So what we're looking at is ionisation energy, band gap and electron affinity for 16 films with (11-20) faces, all calculated with HSE06@PBE in GPAW. Before these calculations, the crystal structures had already been relaxed with PBE.

```
crystal,crystal structure,film,ionisation energy (eV),band gap (eV),electron affinity (eV)
GaAlP2(11-20),R3m,5.8 Å,6.0,1.21,4.812
KNaCl2(11-20),R-3m,8.5 Å,7.1,5.65,1.465
NaLiAl2S4(11-20),P3m1,9.6 Å,6.5,3.40,3.147
ZnS(11-20),wurtzite,3.8 Å,7.2,4.23,2.956
BP(11-20),wurtzite,4.8 Å,6.2,0.97,5.215
CdTe(11-20),wurtzite,11.7 Å,5.8,2.04,3.764
ZnCd2Te3(11-20),P3m1,9.1 Å,5.8,2.12,3.637
BaSrF4(11-20),R-3m,6.5 Å,8.0,7.17,0.797
AlGaO3(11-20),R3c,9.9 Å,8.4,3.79,4.622
SnPbSeS(11-20),R3m,10.7 Å,4.8,0.96,3.801
ZnHgS2(11-20),R3m,4.0 Å,6.7,2.82,3.844
AlGaB2N4(11-20),P3m1,7.2 Å,5.9,3.29,2.633
InAlN2(11-20),R3m,6.7 Å,6.1,1.90,4.172
BaSrO2(11-20),R-3m,9.6 Å,4.0,2.79,1.190
AlGaInAs3(11-20),P3m1,6.2 Å,5.5,1.02,4.481
Mg2Cd2TeSe3(11-20),P3m1,11.0 Å,6.3,2.43,3.857
```

If you sort by band gap, you'll see that the ionisation energy mostly goes up along with it, so a larger band gap tends to come with a higher ionisation energy. If you compare BaSrO2(11-20) with BP(11-20), it goes against the trend. BaSrO2(11-20) has the larger band gap (2.79 eV against 0.97 eV), and still its ionisation energy (4.0 eV) is lower than that of BP(11-20) (6.2 eV). Among these crystals, AlGaO3(11-20) has the highest ionisation energy, 8.4 eV, while BaSrO2(11-20) has the lowest, 4.0 eV. So two crystals can match in band gap and still differ in ionisation energy: ZnHgS2(11-20) and BaSrO2(11-20) have 2.82 eV and 2.79 eV, but 6.7 eV and 4.0 eV.